This table lists the density of states near the Fermi level and work function of 10 films that contain titanium. All values were calculated with PBE in CP2K 2026.2.

```
crystal,crystal structure,film,DOS within 0.2 eV of the Fermi level (states/eV per atom),work function (eV)
Zr2Ti3N5(100),C2/m,13.5 Å,0.4,3.6
Ti2InC(11-20),P6_3/mmc,4.7 Å,0.9,3.7
Ti2C(11-20),R-3m,7.7 Å,1.0,2.9
Ti2BrN(11-20),P-6m2,6.2 Å,0.9,3.5
TiS(10-10),NiAs type,8.5 Å,1.2,4.0
HfTiN(100),Cmmm,10.4 Å,0.7,3.5
Ti2Cd(110),I4/mmm,6.1 Å,1.8,3.8
Ti3WCN(010),Imm2,8.6 Å,0.8,3.7
TiSi2(001),Fddd,10.7 Å,0.6,3.7
TiGe2(010),Fddd,13.0 Å,0.5,4.6
```

Within this set, there is no clear link between work function and density of states near the Fermi level. Of the crystals in the table, 3 contain carbon. Their work function averages 3.4 eV, while the other crystals average 3.8 eV. The work function ranges from 2.9 eV for Ti2C(11-20) to 4.6 eV for TiGe2(010).